Here we have 13 crystals that contain lead. Their mean nearest-neighbour distance and band gap were computed with r2SCAN, using VASP. The mean atomic mass column is not a result of the calculations but follows from the formula.

```
crystal             mean nearest-neighbour distance (Å)  band gap (eV)  mean atomic mass (u)
SnPb (P4/mmm)                                    3.1059           0.00                   163
Cd2Pb2Te3Se (Pmmm)                               3.0612           0.00                   138
Pb5Se3S2 (R-3m)                                  3.0314           0.64                   134
CdPb3Te2S2 (R-3m)                                3.0099           0.93                   132
Ge3Pb (Cmcm)                                     2.5191           0.00                   106
Si8Pb5C (R3m)                                    2.4825           0.00                    91
BaHf2PbO6 (Pmm2)                                 2.1877           4.06                    80
Ba2HfPbO6 (Fm-3m)                                2.2568           2.77                    76
HfPbO4 (P-4m2)                                   2.0827           0.84                    75
Zn2PbN2 (P-3m1)                                  2.2184           0.00                    73
Rb2GePbO4 (C2)                                   2.1200           2.99                    64
Mg5PbSe4S2 (Cm)                                  2.5362           1.84                    59
LiAlPb2O6 (P4/mmm)                               2.2443           0.00                    54
```

Looking at the mean nearest-neighbour distance, SnPb sits at the top with 3.1059 Å, while HfPbO4 is at the bottom with 2.0827 Å. There is a clear tendency in the table for a larger mean nearest-neighbour distance to come with a higher mean atomic mass. The tendency does not hold for Mg5PbSe4S2 and BaHf2PbO6. The mean nearest-neighbour distance is 2.5362 Å for Mg5PbSe4S2 and 2.1877 Å for BaHf2PbO6, while the mean atomic mass is 59 u and 80 u respectively, so the mean atomic mass of Mg5PbSe4S2 is lower. With mean nearest-neighbour distances of 2.5191 Å and 2.5362 Å, Ge3Pb and Mg5PbSe4S2 are almost alike in this respect, yet their mean atomic masses differ clearly (106 u and 59 u).